The following data cover 11 crystals of three elements. For each, the table gives the volume per atom and formation energy, calculated with PBEsol in VASP.

```
crystal   structure  volume per atom (Å³)  formation energy (eV/atom)
Nb3N2O3      Cmc2_1                12.867                       -1.87
La4P3Se       Pm-3m                26.768                       -1.73
Y2Se2S        P-6m2                28.950                       -1.70
LuPt2Si2     I4/mmm                16.490                       -1.01
ZnBe2N2       P-3m1                 7.666                       -0.70
V2Ir9W          R3m                13.903                       -0.46
ZnMoN2     P6_3/mmc                 9.678                       -0.44
HgCdTe2         R3m                34.412                       -0.26
ZnWSe4         Pnc2                20.910                       -0.19
TiPtMo6        Pm-3                15.329                       -0.12
NbAl3Mo4     P4/mmm                15.480                       -0.04
```

The formation energy ranges from -1.87 eV/atom for Nb3N2O3 to -0.04 eV/atom for NbAl3Mo4. Knowing the volume per atom of a crystal here tells one little about its formation energy. For the 3 crystals that contain molybdenum, the mean formation energy comes to -0.20 eV/atom. The remaining crystals give a mean of -0.99 eV/atom.